Computed distance to the site's neighbours and substitution energy for point defects in crystals that contain calcium

What follows are the calculated distance to the site's neighbours and substitution energy of 15 point defects in crystals that contain calcium. The method was SevenNet-0, and the program was SevenNet.

| crystal | crystal structure | defect | mean distance to neighbours (Å) | substitution energy (eV) |
|---|---|---|---|---|
| Ca6PtO8 | Fm-3m | F-doped, cell of 60 atoms | 2.4643 | -0.772 |
| Ca6Pb2SeN | Fm-3m | S-doped, cell of 40 atoms | 2.7405 | -0.712 |
| CaCu2O3 | Pmmn | Bi-doped, cell of 48 atoms | 2.2705 | -0.399 |
| CaPd2Ge2 | I4/mmm | As-doped, cell of 25 atoms | 2.5675 | -0.251 |
| CaAlSi | P-6m2 | Ge-doped, cell of 24 atoms | 2.4671 | -0.229 |
| CaAg | Cmcm | Ga-doped, cell of 24 atoms | 3.1080 | -0.134 |
| CaMnSi | P4/nmm | Ge-doped, cell of 24 atoms | 2.5099 | -0.007 |
| Ca2Mg3Si | R-3m | Al-doped, cell of 24 atoms | 3.0177 | 0.199 |
| CaSe | rock salt | Te-doped, cell of 32 atoms | 3.0727 | 0.916 |
| Ca3InO | Pm-3m | Cd-doped, cell of 35 atoms | 2.8468 | 1.164 |
| Ca3Zn2Cu2P4 | P-3m1 | Ge-doped, cell of 33 atoms | 2.3795 | 1.353 |
| CaMg3H8 | Immm | Ga-doped, cell of 24 atoms | 1.8337 | 1.471 |
| Ca2PtO4 | Pbam | S-doped, cell of 28 atoms | 2.3709 | 2.189 |
| CaCuF4 | I4/mcm | O-doped, cell of 24 atoms | 1.8389 | 2.685 |
| CaCuO2 | P4/mmm | Na-doped, cell of 32 atoms | 2.5977 | 3.461 |

The distance to the site's neighbours is largest for Ga-doped CaAg (3.1080 Å) and smallest for Ga-doped CaMg3H8 (1.8337 Å). There is no clear link between the substitution energy and the distance to the site's neighbours in these crystals. The mean distance to the site's neighbours comes to 2.2717 Å for the 4 crystals that contain copper. It comes to 2.6363 Å for all the others. These are neutral defects. The energies take the pure elements as the source and sink of atoms.